Crystals of space group I-4m2: minimum direct gaps

Calculations with HSE06 in VASP were carried out for 6 crystals of space group I-4m2. The table gives the resulting minimum direct gaps. Prior to these calculations, all structures had been relaxed using PBE. The mean atomic mass is derived from the formula alone and does not come from the calculations.

```
crystal    mean atomic mass (u)  minimum direct gap (eV)
ScNbSi2O8                  26.8                     4.57
Al2GaP2N                   33.3                     1.14
ScTaO4                     48.3                     4.40
HfTiO4                     48.4                     3.91
ZrHfO4                     55.6                     5.90
Zn5Se3S2                   62.8                     2.56
```

The mean atomic mass and the minimum direct gap do not appear to be related in any clear way here. The largest minimum direct gap in the table belongs to ZrHfO4, at 5.90 eV. The smallest belongs to Al2GaP2N, at 1.14 eV.